Calculated maximum zone-centre phonon frequency without LO shift, Drude plasma energy and Fermi velocity for crystals of two elements

Each row is one of 8 crystals of two elements, with its calculated maximum zone-centre phonon frequency without LO shift, Drude plasma energy and Fermi velocity. The method was RPBE, and the program was VASP.

```
crystal           max. phonon at Γ, no LO shift (cm⁻¹)  Drude plasma energy (eV)  mean Fermi velocity (×10⁵ m/s)
TiH2 (I4/mmm)                                  1330.44                     2.981                             2.2
ZrRu (CsCl type)                                176.10                     4.533                             6.4
ZrOs (CsCl type)                                173.51                     4.720                             8.9
CoB (CsCl type)                                 333.79                     4.949                             2.8
ReO3 (ReO3 type)                                666.58                     5.556                             8.2
TiN (rock salt)                                 487.27                     7.488                             6.8
ZrN (rock salt)                                 463.91                     8.603                             9.8
HfN (rock salt)                                 474.05                     9.020                            10.5
```

Sort the rows by Drude plasma energy, and the Fermi velocity mostly rises along with it. TiN breaks the tendency. With 7.488 eV, its Drude plasma energy is higher than the 4.720 eV of ZrOs. Its Fermi velocity of 6.8 ×10⁵ m/s is lower than the 8.9 ×10⁵ m/s of ZrOs. Replacing one element by the next in its group gives TiN 7.488 eV, ZrN 8.603 eV, HfN 9.020 eV. The Drude plasma energy increases each time. The 3 crystals that contain nitrogen have a mean Drude plasma energy of 8.370 eV. The others average 4.548 eV. No crystal in the table exceeds HfN in Drude plasma energy, at 9.020 eV. None falls below TiH2, at 2.981 eV.